# Band gaps in crystals of space group Cm

For 9 crystals of space group Cm, the band gaps given below were calculated with HSE06+D3(BJ), using VASP 6.6.1. Structural relaxation preceded these calculations and was performed with PBE+D3(BJ). Unlike the other columns, the mean atomic mass is obtained directly from the formula and not from the calculations.

\begin{tabular}{lrr}
\hline
crystal & band gap (eV) & mean atomic mass (u) \\
\hline
CdSn5O6 & 1.00 & 67 \\
Sn3Se2S4 & 1.64 & 71 \\
In2SeS & 1.31 & 85 \\
BiSbS3 & 0.82 & 85 \\
Sb4Te3S3 & 0.64 & 97 \\
In4TeSe2S & 0.94 & 97 \\
Bi2As2Te3Se3 & 0.19 & 119 \\
Bi2Sb2Te3Se3 & 0.37 & 128 \\
Bi3SbTe6 & 0.44 & 151 \\
\hline
\end{tabular}

The largest and smallest values of the band gap are those of Sn3Se2S4 (1.64 eV) and Bi2As2Te3Se3 (0.19 eV). Where the band gap is larger, the mean atomic mass is mostly lower. Contrary to this tendency, the mean atomic mass of Bi3SbTe6 (151 u) is higher than that of Bi2As2Te3Se3 (119 u), even though the band gap of Bi3SbTe6 (0.44 eV) is larger than that of Bi2As2Te3Se3 (0.19 eV). The 5 crystals that contain tellurium have a mean band gap of 0.52 eV, the others a mean of 1.19 eV.